# Films with (111) faces: calculated work function and net spin moment per atom

Calculated values of the work function and net spin moment per atom are reported here for 10 films with (111) faces. All calculations were carried out in SIESTA at the LDA level. The crystal structures had been relaxed with PBE before these calculations were made.

| crystal | crystal structure | film | work function (eV) | net moment per atom (μB) |
|---|---|---|---|---|
| Fe(111) | bcc | 6.5 Å | 3.889 | 2.536 |
| Mn3Ga2Fe3(111) | – | 8 Å, Mn at the surface | 4.542 | 2.039 |
| GaFe3(111) | – | 8 Å, Fe at the surface | 4.889 | 1.765 |
| FeNi3(111) | Cu3Au type | 6.1 Å | 5.072 | 1.251 |
| Ga2Fe3Ni3(111) | – | 8 Å, Ni at the surface | 4.848 | 1.053 |
| Ga2Fe3Pt3(111) | – | 8 Å, Pt at the surface | 5.132 | 1.015 |
| VAg3(111) | Cu3Au type | 9.5 Å | 4.573 | 0.859 |
| Ni(111) | fcc | 8.1 Å | 5.142 | 0.649 |
| Ni3Pt(111) | Cu3Au type | 4.2 Å | 5.302 | 0.624 |
| NiPt3(111) | Cu3Au type | 9.0 Å | 5.779 | 0.293 |

The work function ranges from 3.889 eV for Fe(111) to 5.779 eV for NiPt3(111). Where the work function is larger, the net spin moment per atom is mostly smaller. This tendency is not followed by FeNi3(111) and VAg3(111). Although FeNi3(111) has the larger work function (5.072 eV, compared with 4.573 eV for VAg3(111)), its net spin moment per atom of 1.251 μB is larger than the 0.859 μB of VAg3(111). For the 3 entries that contain platinum, the mean work function comes to 5.404 eV. The other entries give a mean of 4.708 eV.